For 6 crystals of three elements we calculated densities of states near the Fermi level with r2SCAN+rVV10, using VASP, and collected the results in the table. Before these calculations, the structures were relaxed with r2SCAN+D3(BJ). The mean atomic mass needs no calculation, since the formula already fixes it.

```
crystal	structure	DOS within 0.2 eV of the Fermi level (states/eV per atom)	mean atomic mass (u)
TaTlSe4	P-6m2	0.80	117
NbMoSe4	Cm	0.54	84
ZrTaS4	P2/m	0.35	67
VP2S6	R3	0.33	34
ZnSiN2	P-6m2	0.26	30
Ti3TeSe5	P3m1	0.25	74
```

For the density of states near the Fermi level, the two ends of the table are Ti3TeSe5 at 0.25 states/eV per atom and TaTlSe4 at 0.80 states/eV per atom. In most pairs, the crystal with the higher mean atomic mass also has the higher density of states near the Fermi level. An exception appears with Ti3TeSe5 (mean atomic mass 74 u, density of states near the Fermi level 0.25 states/eV per atom) and VP2S6 (mean atomic mass 34 u, density of states near the Fermi level 0.33 states/eV per atom): the crystal with the higher mean atomic mass, Ti3TeSe5, has the lower density of states near the Fermi level. The 3 crystals that contain selenium have a mean density of states near the Fermi level of 0.53 states/eV per atom. The others average 0.31 states/eV per atom.